The table lists electron affinity, minimum direct gap, ionisation energy and surface energy for 9 films that contain gallium. All values were obtained from PBE calculations in VASP.

<table>
<tr><th>crystal</th><th>crystal structure</th><th>film</th><th>electron affinity (eV)</th><th>minimum direct gap (eV)</th><th>ionisation energy (eV)</th><th>surface energy (J/m²)</th></tr>
<tr><td>AlGa3As2P2(010)</td><td>Cm</td><td>4.0 Å</td><td>3.673</td><td>1.95</td><td>5.51</td><td>0.523</td></tr>
<tr><td>AlGa2N3(010)</td><td>Imm2</td><td>14.3 Å</td><td>3.875</td><td>2.07</td><td>5.84</td><td>1.722</td></tr>
<tr><td>Al3GaIn2N6(10-10)</td><td>P31m</td><td>14.8 Å</td><td>3.918</td><td>1.27</td><td>5.19</td><td>1.461</td></tr>
<tr><td>Ga2In3As3P2(11-20)</td><td>R3m</td><td>8.4 Å</td><td>3.979</td><td>1.09</td><td>5.07</td><td>0.458</td></tr>
<tr><td>Ga2AsN(11-20)</td><td>P3m1</td><td>5.4 Å</td><td>4.555</td><td>0.94</td><td>5.05</td><td>0.288</td></tr>
<tr><td>Al2GaIn2As5(11-20)</td><td>R3m</td><td>6.3 Å</td><td>4.659</td><td>0.63</td><td>5.13</td><td>0.562</td></tr>
<tr><td>Ga6As5P(010)</td><td>Cm</td><td>6.1 Å</td><td>4.702</td><td>0.77</td><td>5.09</td><td>0.613</td></tr>
<tr><td>Al2GaAs3(100)</td><td>Imm2</td><td>6.1 Å</td><td>4.897</td><td>0.73</td><td>5.24</td><td>0.707</td></tr>
<tr><td>NbGaO4(100)</td><td>Cmmm</td><td>13.1 Å</td><td>6.094</td><td>1.44</td><td>7.25</td><td>1.329</td></tr>
</table>

Across the set, surface energy spans 0.288 J/m² (Ga2AsN(11-20)) to 1.722 J/m² (AlGa2N3(010)). Crystals with a higher surface energy tend to have a higher ionisation energy as well. This does not hold for Al3GaIn2N6(10-10) and AlGa3As2P2(010): Al3GaIn2N6(10-10) has the higher surface energy (1.461 J/m² against 0.523 J/m²), but its ionisation energy is lower (5.19 eV against 5.51 eV).